## Point defects in crystals that contain gallium: change in volume per atom, maximum atomic spin moment and distance to the site's neighbours

This table covers 6 point defects in crystals that contain gallium. For each, it gives the change in volume per atom, maximum atomic spin moment and distance to the site's neighbours, calculated with PBEsol in GPAW 26.7.0.

```
crystal,crystal structure,defect,change in volume (%),max. spin moment of an atom (μB),mean distance to neighbours (Å)
LiGa2AgTe4,I-4,"Mn-doped, cell of 32 atoms",-0.11,3.680,2.65
MnGa,P4/mmm,"6.25% Mo, +1.5% biaxial strain in the (001) plane",1.18,2.509,2.70
MnGa4,Im-3m,"Sn-doped, cell of 30 atoms",1.48,1.177,2.49
GaCuSe2,I-42d,12.5% Mo,0.19,0.749,2.42
Al2GaInSe6,P1,16.7% Ti,0.60,0.636,2.45
Ga2InAs3,I-4m2,"Ti-doped, cell of 30 atoms",-1.04,0.600,2.48
```

For maximum atomic spin moment, Mn-doped LiGa2AgTe4 stands at the top with 3.680 μB. Ti-doped Ga2InAs3 stands at the bottom with 0.600 μB. The distance to the site's neighbours largely follows the maximum atomic spin moment. Crystals with a larger maximum atomic spin moment mostly show a larger distance to the site's neighbours. GaCuSe2 with 12.5% Mo and Ti-doped Ga2InAs3 go against this trend. The maximum atomic spin moment of GaCuSe2 with 12.5% Mo is larger (0.749 μB against 0.600 μB). Yet its distance to the site's neighbours is smaller: 2.42 Å against 2.48 Å.